The table below covers 16 crystals that contain vanadium. The shear modulus, transverse speed of sound and elastic constant C12 in it were calculated with PET-OMat-S, using UPET 0.3.1.

| crystal | shear modulus (GPa) | transverse speed of sound (km/s) | C12 (GPa) |
|---|---|---|---|
| NbVAg2O6 (R3) | 15.80 | 1.593 | 93 |
| CsV2P2 (I4/mmm) | 21.13 | 2.257 | 47 |
| LaEuV2O8 (I-4m2) | 37.25 | 2.804 | 30 |
| Li3VO4 (I-42m) | 38.71 | 3.881 | 44 |
| ZrV6N7 (R-3) | 38.83 | 2.489 | 166 |
| ZrVSiC (R3m) | 47.79 | 2.963 | 103 |
| V3S2 (R32) | 48.82 | 3.122 | 96 |
| V2WMo (Heusler) | 51.22 | 2.171 | 169 |
| VNiSi (P-62m) | 97.52 | 3.961 | 124 |
| Hf6VSiC4 (P-6m2) | 104.35 | 3.049 | 90 |
| HfVN2 (P-6) | 125.13 | 3.588 | 201 |
| VCrP2 (P-3m1) | 129.08 | 4.905 | 80 |
| Ti2Ta2VN5 (I4mm) | 129.56 | 3.678 | 248 |
| HfV4N5 (I4/m) | 144.78 | 4.294 | 133 |
| Ta2VN3 (P-6) | 149.42 | 3.582 | 212 |
| TaVC2 (I4_1/amd) | 180.31 | 4.174 | 153 |

- Among these crystals, VCrP2 has the highest transverse speed of sound, 4.905 km/s, while NbVAg2O6 has the lowest, 1.593 km/s.
- Now compare transverse speed of sound with shear modulus: crystals with a higher transverse speed of sound mostly have a higher shear modulus too.
- Against the trend, Li3VO4 has a higher transverse speed of sound than Hf6VSiC4, 3.881 km/s against 3.049 km/s, and a shear modulus that is lower, 38.71 GPa against 104.35 GPa.